## Computed mean nearest-neighbour distance, bulk modulus, Young's modulus and transverse speed of sound of crystals that contain lanthanum

We run SevenNet with SevenNet-l3i5 on 14 crystals that contain lanthanum and report their calculated mean nearest-neighbour distance, bulk modulus, Young's modulus and transverse speed of sound in the table.

| crystal | mean nearest-neighbour distance (Å) | bulk modulus (GPa) | Young's modulus (GPa) | transverse speed of sound (km/s) |
|---|---|---|---|---|
| La9Pd2Pt4 (P1) | 2.99 | 49.64 | 17 | 0.81 |
| La4Se3SO2 (Pmc2_1) | 2.62 | 55.15 | 49 | 1.80 |
| LaYAl6 (P-6m2) | 2.87 | 68.39 | 48 | 2.12 |
| La2TeSO2 (Aem2) | 2.46 | 68.67 | 75 | 2.19 |
| LaTeO (Cmce) | 2.59 | 68.86 | 76 | 2.10 |
| CsLaSb2O7 (P4/mmm) | 2.15 | 72.11 | 97 | 2.57 |
| LaScTa2O8 (Cm) | 1.99 | 84.06 | 105 | 2.46 |
| La2Hf2O7 (Cmc2_1) | 2.12 | 112.62 | 144 | 2.71 |
| La2ScAlO6 (Cm) | 2.04 | 112.71 | 121 | 3.10 |
| La4B2NO4 (Cm) | 1.93 | 114.31 | 122 | 2.60 |
| LaYTaNbO8 (P2) | 2.01 | 130.09 | 149 | 2.95 |
| LaYNb2O8 (P2) | 2.01 | 133.63 | 143 | 3.11 |
| LaZn2Pt3 (Cmmm) | 2.73 | 139.99 | 102 | 1.71 |
| LaRu3SiGe (P6_3/mmc) | 2.62 | 183.18 | 146 | 2.49 |

The transverse speed of sound ranges from 0.81 km/s for La9Pd2Pt4 to 3.11 km/s for LaYNb2O8. Where the mean nearest-neighbour distance is larger, the transverse speed of sound is usually lower. One exception involves La2Hf2O7 and LaScTa2O8. The mean nearest-neighbour distance of La2Hf2O7 is larger (2.12 Å against 1.99 Å), but its transverse speed of sound is higher (2.71 km/s against 2.46 km/s). The comparison of La2ScAlO6 with La4B2NO4 gives a further exception. With 2.04 Å against 1.93 Å, La2ScAlO6 has the larger mean nearest-neighbour distance, while its transverse speed of sound of 3.10 km/s is higher than the 2.60 km/s of La4B2NO4. For the 10 crystals that contain oxygen, the mean transverse speed of sound is 2.56 km/s, while the remaining crystals average 1.78 km/s. Some of these crystals exist only on paper, and calculations like these do not reveal whether every one of them can be made.